Crystals of space group P4/mmm compared by density of states near the Fermi level and Fermi velocity

For 17 crystals of space group P4/mmm, the density of states near the Fermi level and Fermi velocity were calculated with GPAW at the PBEsol level and are given in the table. The calculations used crystal structures relaxed with PBE. The mean atomic mass given in the table is obtained from the formula, not from the calculations.

```
crystal	DOS within 0.2 eV of the Fermi level (states/eV per atom)	mean Fermi velocity (×10⁵ m/s)	mean atomic mass (u)
AgAu	0.3	12.447	152
Ga2Cu	0.4	10.701	68
Al2NiCu	0.2	8.820	44
GaTlSeS	0.4	8.557	96
InTlSeS	0.5	7.228	108
ZnPbS2	0.2	7.217	84
TiTaC2	0.3	6.784	63
CuW	0.8	4.879	124
Mn2TeSe	0.6	4.697	79
CuRu2	1.5	3.769	89
VMoN2	0.9	3.731	44
Fe2PdRu	1.1	2.965	80
CaCoO2	0.7	2.841	33
Ti2AlRh	1.1	2.828	56
Ti2AlAg	1.1	2.722	58
Ti2CoCu	1.3	2.274	55
LiHF2	0.6	1.782	11
```

Crystals with a higher density of states near the Fermi level mostly have a lower Fermi velocity. The trend is broken by CuRu2 and LiHF2. With 1.5 states/eV per atom, CuRu2 has a higher density of states near the Fermi level than LiHF2 with 0.6 states/eV per atom, but the Fermi velocity of CuRu2 (3.769 ×10⁵ m/s) is higher than that of LiHF2 (1.782 ×10⁵ m/s). Of the crystals in the table, 3 contain sulfur. Their mean density of states near the Fermi level is 0.4 states/eV per atom, while that of the others is 0.8 states/eV per atom.